## Crystals of three elements: maximum atomic spin moment and density

For 12 crystals of three elements, the maximum atomic spin moment and density listed here come from calculations with r2SCAN+rVV10, carried out in the unnamed plane-wave code. The mean atomic mass shown alongside follows from the formula alone and is not a calculated result.

| crystal | structure | max. spin moment of an atom (μB) | density (g/cm³) | mean atomic mass (u) |
|---|---|---|---|---|
| NiAuF6 | P3 | 1.7 | 6.37 | 46.21 |
| AlFe2Mo | Heusler | 0.6 | 7.99 | 58.66 |
| CoSnF6 | Fm-3m | 2.6 | 3.87 | 36.45 |
| ZnCoTe2 | P-4m2 | 2.2 | 6.01 | 94.88 |
| ZnCoS2 | P-4m2 | 2.3 | 4.16 | 47.11 |
| Li6MnCl8 | Fm-3m | 4.4 | 2.37 | 25.35 |
| BaCoF6 | R-3m | 3.5 | 4.69 | 38.78 |
| TiCoF6 | P4/mmm | 2.6 | 3.17 | 27.60 |
| MnSnO3 | R-3 | 4.3 | 6.18 | 44.33 |
| NiAuF6 | R-3 | 1.8 | 6.41 | 46.21 |
| VSnSe4 | C2/m | 1.5 | 5.75 | 80.92 |
| MnNiO3 | R-3 | 2.4 | 5.83 | 32.33 |

There is a general trend linking the two properties. Crystals whose maximum atomic spin moment is larger mostly have a mean atomic mass that is lower. Not every crystal follows suit. Although MnSnO3 exceeds MnNiO3 in maximum atomic spin moment, with 4.3 μB against 2.4 μB, its mean atomic mass of 44.33 u is higher than that of MnNiO3, which is 32.33 u.

The same kind of departure appears for ZnCoTe2 and NiAuF6 (P3). Here ZnCoTe2 is the crystal with the larger maximum atomic spin moment, at 2.2 μB rather than 1.7 μB, but its mean atomic mass, 94.88 u, is higher than the 46.21 u of NiAuF6 (P3). The 3 crystals in the table that contain manganese have a mean maximum atomic spin moment of 3.7 μB, compared with 2.1 μB for the rest. The maximum atomic spin moment spans a range from 0.6 μB for AlFe2Mo up to 4.4 μB for Li6MnCl8.